Calculations with PBE in CP2K supplied the minimum direct gaps for the 9 crystals that contain scandium listed here. The geometries were not optimised in these calculations but taken from an earlier relaxation with PBEsol. The mean atomic mass in the table is not a result of the calculations. It follows directly from the chemical formula.

```
crystal     structure  mean atomic mass (u)  minimum direct gap (eV)
La2LuScO6          Pm                 59.37                    3.651
LaScTa2O8          Cm                 56.15                    3.848
KScHf2O6         Pmm2                 53.70                    3.393
YSc2Ga2N5        R-3m                 38.83                    1.584
YScAlN3          Amm2                 33.81                    0.424
Sc8AlInN10       P4/m                 32.08                    0.646
Sc3BN4           C2/m                 25.21                    0.985
Sc2Si2O7         C2/m                 23.46                    4.574
Sc2B3N5           R3m                 19.24                    2.131
```

In this table, the mean atomic mass and the minimum direct gap show no clear relation to each other. Those 4 crystals that contain oxygen average 3.866 eV in minimum direct gap, while the remaining ones average 1.154 eV.